### Table of longitudinal speed of sound, Poisson's ratio, Debye temperature and density for crystals of the Cu3Au type

Below are the calculated longitudinal speed of sound, Poisson's ratio, Debye temperature and density of 14 crystals of the Cu3Au type. All values come from PBE calculations in VASP 6.6.1.

\begin{tabular}{lrrrr}
\hline
crystal & longitudinal speed of sound (km/s) & Poisson's ratio & elastic Debye temperature (K) & density (g/cm³) \\
\hline
CuPd3 & 4.6 & 0.36 & 294.6 & 10.9 \\
Ag3Pt & 3.7 & 0.37 & 215.7 & 12.6 \\
Co3Tc & 6.6 & 0.27 & 540.9 & 10.1 \\
LiPd3 & 4.4 & 0.35 & 288.4 & 9.3 \\
TiNi3 & 6.3 & 0.29 & 501.0 & 7.9 \\
AgPb3 & 2.3 & 0.40 & 106.0 & 10.6 \\
ZnPt3 & 4.1 & 0.35 & 266.8 & 17.8 \\
ZnAg3 & 3.7 & 0.36 & 220.9 & 9.5 \\
MgPd3 & 4.5 & 0.36 & 278.9 & 9.1 \\
SrCa3 & 3.7 & 0.29 & 186.8 & 1.9 \\
Mg3Al & 6.2 & 0.28 & 413.6 & 2.0 \\
AgMo3 & 5.7 & 0.33 & 381.4 & 10.3 \\
Cu3Pd & 4.7 & 0.35 & 320.4 & 9.6 \\
LaPd3 & 4.1 & 0.32 & 267.6 & 10.0 \\
\hline
\end{tabular}

Of the crystals listed, AgPb3 has the highest Poisson's ratio (0.40) and Co3Tc the lowest (0.27). As a tendency, the longitudinal speed of sound is lower for the crystals with a higher Poisson's ratio. The tendency fails for CuPd3 and SrCa3. Although CuPd3 has the higher Poisson's ratio, 0.36 against 0.29, its longitudinal speed of sound of 4.6 km/s is higher than the 3.7 km/s of SrCa3. PBE usually gives volumes slightly larger than measured, and so densities slightly too low.